For 8 crystals of space group I4/mmm, maximum atomic spin moments were calculated with r2SCAN using the unnamed plane-wave code. The results are tabulated below. The crystal structures were relaxed beforehand with PBE. Unlike the other columns, the mean atomic mass comes from the formula alone.

| crystal | max. spin moment of an atom (μB) | mean atomic mass (u) |
|---|---|---|
| LaMnBiAs | 3.7 | 119.44 |
| BaMnBiAs | 4.0 | 119.04 |
| BaMnBiP | 3.9 | 108.06 |
| SrMnBiAs | 4.0 | 106.61 |
| CaMnBiAs | 3.9 | 94.73 |
| Nd2FeO4 | 3.1 | 58.33 |
| Fe14CoNiN4 | 3.1 | 47.77 |
| K2NiO2 | 1.3 | 33.78 |

Of the crystals listed, 5 contain bismuth. Their mean maximum atomic spin moment is 3.9 μB, compared with 2.5 μB for the others. Crystals with a larger maximum atomic spin moment mostly have a higher mean atomic mass. Against this tendency, SrMnBiAs has a larger maximum atomic spin moment than LaMnBiAs (4.0 μB against 3.7 μB) and still a lower mean atomic mass (106.61 u against 119.44 u).